### The band gaps of crystals that contain barium

The values in the table were not taken from experiment but calculated with B3LYP in VASP: they gave the band gaps of 7 crystals that contain barium. We took the crystal structures as previously relaxed with LDA. The column for mean atomic mass did not come from the calculations. It was worked out from the formula.

| crystal | mean atomic mass (u) | band gap (eV) |
|---|---|---|
| BaSrTi2O6 (Fm-3m) | 41.67 | 3.640 |
| BaSrO2 (R-3m) | 64.24 | 4.276 |
| BaSrCuBrO2 (R3m) | 66.73 | 4.473 |
| BaSrHfTiO6 (Pmm2) | 54.73 | 4.472 |
| BaTi2PbO6 (Fm-3m) | 53.63 | 3.419 |
| CsBa2PI2 (P-6m2) | 115.39 | 2.163 |
| Ba2ZrTiO6 (P4/mmm) | 50.97 | 3.632 |

Sorting the crystals by mean atomic mass left their band gap values in no recognisable order. At one end of the range stood BaSrCuBrO2, with a band gap of 4.473 eV, the largest band gap in the table. At the other end stood CsBa2PI2, with 2.163 eV. We split the table into the 4 crystals that contain strontium and the others. The mean band gap was 4.215 eV for the first group and 3.071 eV for the second.